# Crystals that contain lutetium and their calculated minimum direct gaps

For 10 crystals that contain lutetium, the minimum direct gaps given below were obtained from HSE06 calculations performed with VASP. Structural relaxation had been carried out beforehand using r2SCAN. The values of the mean atomic mass derive from the formula of each crystal, not from the calculations.

| crystal | structure | mean atomic mass (u) | minimum direct gap (eV) |
|---|---|---|---|
| LuScB2S6 | R-3 | 43.39 | 3.2 |
| LaLuSc2O6 | P-3m1 | 49.98 | 4.8 |
| LuScAl2S6 | P2_1/c | 46.62 | 2.2 |
| LuAgSe2 | P2_12_12_1 | 110.20 | 2.1 |
| LuScTa2O8 | P2 | 59.15 | 5.8 |
| LuVO4 | I4_1/a | 48.32 | 4.2 |
| LuYSi2O7 | C2/c | 39.28 | 6.6 |
| LuAl2BiO6 | P4/mmm | 53.39 | 4.5 |
| Ba2LuSbO6 | Fm-3m | 66.74 | 5.4 |
| LaLuTa2O8 | P2 | 66.98 | 5.8 |

The minimum direct gap is largest for LuYSi2O7 (6.6 eV) and smallest for LuAgSe2 (2.1 eV). In the present data, the mean atomic mass gives no reliable indication of the minimum direct gap. Averaged over the 7 crystals that contain oxygen, the minimum direct gap is 5.3 eV, and over the others 2.5 eV.